# Calculated volume per atom, formation energy and density of crystals of space group Fm-3m that contain nitrogen

For 9 crystals of space group Fm-3m that contain nitrogen, the table gives the volume per atom, formation energy and density as calculated with PBE in Quantum ESPRESSO 7.5.

| crystal | volume per atom (Å³) | formation energy (eV/atom) | density (g/cm³) |
|---|---|---|---|
| Mn6FeIrN2 | 10.5 | -0.14 | 9.62 |
| Mn6CoIrN2 | 10.6 | -0.13 | 9.53 |
| Mn6NiIrN2 | 11.5 | -0.16 | 8.77 |
| Fe8CN | 10.9 | 0.02 | 7.19 |
| Cr6Cu2CN | 11.0 | 0.07 | 7.03 |
| La6AlInN2 | 26.9 | -0.82 | 6.20 |
| Sr6BiSbN2 | 28.6 | -0.91 | 5.14 |
| Ca6Sb2AsN | 27.5 | -1.03 | 3.46 |
| Li6Br3N | 18.3 | -1.10 | 2.68 |

The volume per atom ranges from 10.5 Å³ for Mn6FeIrN2 to 28.6 Å³ for Sr6BiSbN2. The crystals with a higher density mostly have a smaller volume per atom.

Sr6BiSbN2 runs against this tendency: its density is higher than that of Li6Br3N (5.14 g/cm³ vs. 2.68 g/cm³), but its volume per atom is larger (28.6 Å³ vs. 18.3 Å³). Sr6BiSbN2 is denser than Li6Br3N despite its larger volume per atom because its mean atomic mass is higher, 88 u against 30 u.